Summary of distance to the site's neighbours, change in volume per atom and density of states near the Fermi level for point defects in crystals that contain boron

Calculations with PBEsol in VASP were carried out for 10 point defects in crystals that contain boron, and the resulting distance to the site's neighbours, change in volume per atom and density of states near the Fermi level are collected below.

```
crystal    crystal structure                      defect  mean distance to neighbours (Å)  change in volume (%)  DOS within 0.4 eV of the Fermi level (states/eV per atom)
Zr2HfMoB8               Pmmm                      25% Ta                            2.484                 -1.41                                                      0.256
Sc2BC2                I4/mmm  Zr-doped, cell of 25 atoms                            2.311                  0.05                                                      0.339
Re7B3                 P6_3mc                     7.14% W                            2.280                  0.46                                                      0.506
MnB2                  P6/mmm  Co-doped, cell of 24 atoms                            2.235                 -0.54                                                      0.360
FeB                     Cmcm                    12.5% Cr                            2.139                  1.14                                                      0.746
YNi2B2C               I4/mmm                      10% Cu                            2.135                  0.64                                                      0.416
B4PN3                   Pmm2  Te-doped, cell of 32 atoms                            2.077                  3.94                                                      0.052
FeB4                    Pnnm                     3.12% C                            1.893                 -0.17                                                      0.346
WB2                 P6_3/mmc   O-doped, cell of 48 atoms                            1.777                  1.01                                                      0.308
Fe3NiB4                   Pm                       25% C                            1.694                 -1.43                                                      0.689
```

Of the crystals listed, FeB with 12.5% Cr has the highest density of states near the Fermi level, at 0.746 states/eV per atom, and Te-doped B4PN3 the lowest, at 0.052 states/eV per atom. For the crystals listed, the distance to the site's neighbours shows no clear dependence on the density of states near the Fermi level. A mean density of states near the Fermi level of 0.594 states/eV per atom is obtained for the 3 crystals that contain iron, compared with 0.320 states/eV per atom for the rest.